**Band gaps of crystals of three elements**

The values below are calculated with LDA in GPAW 26.7.0 with local orbitals and cover the band gaps of 11 crystals of three elements. A relaxation with rev-vdW-DF2 provides the crystal structures used here. The calculations do not produce the mean atomic mass, which follows from the chemical formula.

\begin{tabular}{lrrr}
\hline
crystal & structure & band gap (eV) & mean atomic mass (u) \\
\hline
BiIO & P4/nmm & 1.35 & 117 \\
ReWSe4 & P-6m2 & 0.00 & 114 \\
GeSnSe2 & Pmc2\_1 & 0.54 & 87 \\
PtSnTe4 & P2/m & 0.00 & 137 \\
CoPS3 & C2/m & 0.00 & 37 \\
VMo3S8 & P-6m2 & 0.00 & 50 \\
Ge4TeSe3 & Cmc2\_1 & 0.45 & 82 \\
Sn4TeSe3 & Pm & 0.40 & 105 \\
ZnSnSe2 & P-6m2 & 0.29 & 86 \\
Zr2Te3S & P-3m1 & 0.00 & 100 \\
B2AsN & P-6m2 & 0.46 & 28 \\
\hline
\end{tabular}

The mean band gap is 0.00 eV among the 3 crystals that contain sulfur and 0.44 eV among the others. The mean atomic mass and the band gap show no clear relation in this table.